## Table of band gaps for crystals that contain strontium

This table gives band gaps for 13 crystals that contain strontium. The values are not measured. They were calculated with r2SCAN, using GPAW. The column with the mean atomic mass was not calculated. It is obtained from the formula of each crystal.

```
crystal,band gap (eV),mean atomic mass (u)
SrSO3 (P2_1/m),4.948,34
SrTiO3 (I4/m),3.378,37
KSrNb2O6 (P4/mmm),0.000,41
SrHCl (P6_3/mmc),4.194,41
SrVN2 (P2_1/c),0.460,42
SrCaSi (Pnma),0.695,52
Sr2HfSnO6 (P4/mmm),3.482,57
Sr2SnS4 (Ama2),3.064,60
BaSrHfSnO6 (P4/mmm),2.622,62
BaSrTaSnO6 (P4/mmm),0.000,62
SrAl2InAs (P3m1),0.000,66
SrZrNi2Sb2 (R3m),0.000,90
SrTl (CsCl type),0.000,146
```

In general, the band gap is smaller where the mean atomic mass is higher, although there are exceptions. BaSrHfSnO6 and KSrNb2O6 do not follow this tendency. BaSrHfSnO6 has the higher mean atomic mass (62 u against 41 u), but its band gap is larger (2.622 eV against 0.000 eV). A further exception is Sr2SnS4 compared with SrVN2. The mean atomic mass of Sr2SnS4 is higher (60 u versus 42 u), while its band gap is larger (3.064 eV versus 0.460 eV).